**Results for crystals of space group Pm that contain phosphorus: effective hole mass, band gap and effective electron mass**

The following 8 crystals of space group Pm that contain phosphorus were calculated with PBE in GPAW, and the table gives their effective hole mass, band gap and effective electron mass. Structures were taken from a prior relaxation with PBEsol. The mean atomic mass is not a calculated quantity. It follows directly from the chemical formula.

| crystal | mean atomic mass (u) | hole mass (mₑ) | band gap (eV) | electron mass (mₑ) |
|---|---|---|---|---|
| AlGa2InP4 | 50.64 | 0.24 | 1.26 | 0.15 |
| AlGaAsP | 50.65 | 0.22 | 1.24 | 0.31 |
| AlGaIn2P4 | 56.28 | 0.22 | 1.04 | 0.13 |
| Al3GaInAs2P3 | 50.83 | 0.30 | 1.02 | 0.15 |
| YAlGa2P4 | 47.40 | 0.98 | 0.95 | 0.12 |
| Al3Ga3Sb2As2P2 | 62.12 | 0.19 | 0.71 | 0.16 |
| Al2GaIn2As2P3 | 59.61 | 0.23 | 0.71 | 0.12 |
| Ag6AsPS8 | 63.10 | 0.86 | 0.58 | 0.18 |

In this table the band gap is largest for AlGa2InP4 and smallest for Ag6AsPS8, with values of 1.26 eV and 0.58 eV. There is a tendency for the band gap to be smaller in crystals whose mean atomic mass is higher, with some exceptions. AlGaAsP and YAlGa2P4 do not follow this tendency. AlGaAsP has the higher mean atomic mass (50.65 u against 47.40 u), but its band gap (1.24 eV) is larger than that of YAlGa2P4 (0.95 eV). For the 5 crystals in the table that contain arsenic, the band gap averages 0.85 eV. The remaining crystals average 1.08 eV.

It is not shown here that all of these crystals are obtainable. Several may exist only on paper.